The table lists the band gap and bulk modulus of 14 crystals that contain zinc. We calculate all values with PBE in the unnamed plane-wave code. The band gaps here come from PBE, which usually underestimates them relative to measurement.

| crystal | band gap (eV) | bulk modulus (GPa) |
|---|---|---|
| Mg3ZnSe4 (P-43m) | 2.082 | 47.5 |
| Zn4AlInO7 (P6_3/mmc) | 1.226 | 144.7 |
| ZnGaTlO4 (R3m) | 0.355 | 139.6 |
| Zn3CdTe2Se2 (Fmm2) | 0.655 | 46.3 |
| Mg5Zn3 (Amm2) | 0.000 | 44.7 |
| ZnCd3Se3S (Pm) | 0.670 | 49.2 |
| ZnSiP2 (I-42d) | 1.350 | 84.3 |
| ZnNi3O4 (Pm-3n) | 0.000 | 197.3 |
| ZnO (zinc blende) | 0.641 | 129.1 |
| MgZnO2 (R-3m) | 2.423 | 156.8 |
| Zn2SiSnO6 (Cm) | 1.898 | 79.0 |
| Zn3CdTe2S2 (Cmm2) | 0.663 | 50.2 |
| ZnBe3TeSe2S (Cm) | 1.755 | 67.6 |
| Mg4Zn3O7 (C2/m) | 2.074 | 155.8 |

Sorting the crystals by bulk modulus does not bring the band gap into any clear order. The bulk modulus ranges from 44.7 GPa for Mg5Zn3 up to 197.3 GPa for ZnNi3O4. For the bulk modulus, we find a mean of 143.2 GPa among the 7 crystals that contain oxygen and a mean of 55.7 GPa among the others.